Mean nearest-neighbour distance and band gap of crystals that contain oxygen

The table below lists the mean nearest-neighbour distance and band gap of 15 crystals that contain oxygen, as calculated with PW91 in SIESTA. The mean atomic mass is obtained from the formula, not from the computational results.

| crystal | structure | mean nearest-neighbour distance (Å) | band gap (eV) | mean atomic mass (u) |
|---|---|---|---|---|
| CO2 | P6_222 | 1.407 | 5.891 | 15 |
| HfSiO4 | I4_1/amd | 1.727 | 5.175 | 45 |
| Lu2O3 | P-3m1 | 2.238 | 3.695 | 80 |
| Ba2LaTaO6 | C2/m | 2.198 | 3.546 | 69 |
| Ba2ZrO4 | I4/mmm | 2.274 | 3.027 | 61 |
| Y2NbBiO7 | Imma | 2.128 | 2.048 | 54 |
| ScAlIn2O6 | Cm | 2.005 | 2.031 | 40 |
| Sr2TiSnO6 | P4/mmm | 2.150 | 1.865 | 44 |
| SnO2 | P3_221 | 2.003 | 1.554 | 50 |
| BaAu2O4 | I4_1/a | 2.147 | 1.303 | 85 |
| ZnGaTlO4 | R3m | 2.030 | 0.230 | 58 |
| Nb3WO8 | Pmmm | 2.022 | 0.000 | 49 |
| TiCrCO | Cm | 2.022 | 0.000 | 32 |
| Cr2MoO9 | Cmmm | 1.819 | 0.000 | 29 |
| BaMoO3 | cubic perovskite | 2.203 | 0.000 | 56 |

Knowing the band gap of a crystal in the table gives little indication of its mean atomic mass.

Not every crystal considered here is necessarily one that can be made, because calculations of this kind do not show this, and some exist only on paper.